## The minimum direct gaps of crystals of space group R3m

The following table holds results for 9 crystals of space group R3m, namely their minimum direct gaps. These were computed with LDA in FLEUR MaX-R8.1. Before these calculations, the structures had been relaxed with a different method, PBEsol. The mean atomic mass follows from the formula of each crystal, so it is known before any calculation is run.

| crystal | mean atomic mass (u) | minimum direct gap (eV) |
|---|---|---|
| AlBAs2 | 46.9 | 0.53 |
| Zn4PbSe5 | 86.4 | 1.04 |
| CdZnS2 | 60.5 | 1.14 |
| MgCdTe2 | 98.0 | 1.15 |
| B2SbP | 43.6 | 1.58 |
| RbLaAsCl | 83.7 | 1.62 |
| MgGaInO4 | 39.0 | 2.18 |
| GeSiC2 | 31.2 | 2.69 |
| Al2O3 | 20.4 | 4.14 |

Looking at the minimum direct gap column, Al2O3 comes out on top with 4.14 eV and AlBAs2 at the bottom with 0.53 eV. Across most of the table, the crystals with a larger minimum direct gap are the ones with a lower mean atomic mass. This does not hold for MgCdTe2 and AlBAs2. Although MgCdTe2 has the larger minimum direct gap of the two (1.15 eV against 0.53 eV), its mean atomic mass is higher, at 98.0 u against 46.9 u. The crystals CdZnS2 and MgCdTe2 have nearly the same minimum direct gap, 1.14 eV and 1.15 eV, but clearly different values of the mean atomic mass, 60.5 u and 98.0 u.